### A table of crystals of space group R-3m with their Fermi velocity, formation energy and mean nearest-neighbour distance

In this exercise we look at 10 crystals of space group R-3m. For each one, the Fermi velocity, formation energy and mean nearest-neighbour distance were calculated with PBE, using VASP.

```
crystal,mean Fermi velocity (×10⁵ m/s),formation energy (eV/atom),mean nearest-neighbour distance (Å)
TaWC2,7.353,-0.21,2.209
Hf2BO,6.547,-1.60,2.336
HfNbSi2,3.922,-0.39,2.607
TaNbGe2,4.491,0.01,2.628
MnMo,3.926,0.34,2.647
ReW3,6.383,0.05,2.729
In2SbP,7.844,0.02,2.855
TaAl,4.725,-0.07,2.890
AlSn,13.674,0.20,3.134
CaMg,4.769,0.06,3.495
```

- Reading down the mean nearest-neighbour distance column, CaMg has the largest value at 3.495 Å, and TaWC2 has the smallest at 2.209 Å.
- Now compare formation energy with mean nearest-neighbour distance. On the whole, the crystals with a higher formation energy are also the ones whose mean nearest-neighbour distance is larger.
- Compare MnMo and TaAl. MnMo has the higher formation energy, 0.34 eV/atom against -0.07 eV/atom. But its mean nearest-neighbour distance, 2.647 Å, is smaller than the 2.890 Å of TaAl.